The table below lists 15 crystals of two elements with their longitudinal speed of sound and shear modulus. All of these values come from EAM calculations run in LAMMPS.

\begin{tabular}{lrrr}
\hline
crystal & structure & longitudinal speed of sound (km/s) & shear modulus (GPa) \\
\hline
CuAu3 & Cu3Au type & 3.47 & 37.80 \\
CoPt & P4/nmm & 4.33 & 66.15 \\
NiPd & Imma & 4.61 & 49.37 \\
FePd & WC type & 4.68 & 46.58 \\
CoW7 & C2/m & 4.98 & 136.30 \\
TaW7 & Cmmm & 5.05 & 142.56 \\
TaW6 & R-3 & 5.05 & 142.61 \\
W3Mo & Fm-3m & 5.37 & 147.35 \\
CoMo3 & Immm & 5.63 & 90.79 \\
Co3Ni5 & P2/m & 5.64 & 76.96 \\
Al7Ag & R-3m & 5.69 & 27.17 \\
Al7Ag & Cmmm & 5.76 & 26.30 \\
FeMo3 & Fm-3m & 5.96 & 104.90 \\
WMo6 & C2/m & 6.26 & 129.17 \\
MgAl7 & P-6m2 & 6.47 & 16.49 \\
\hline
\end{tabular}

Knowing the shear modulus of a crystal here doesn't let you guess its longitudinal speed of sound. There is no clear pattern between them. Of all the crystals here, MgAl7 has the highest longitudinal speed of sound, at 6.47 km/s, and CuAu3 has the lowest, at 3.47 km/s. Group the crystals into those that contain aluminium, 3 of them, and the others. The mean longitudinal speed of sound is 5.97 km/s for the first group and 5.09 km/s for the second.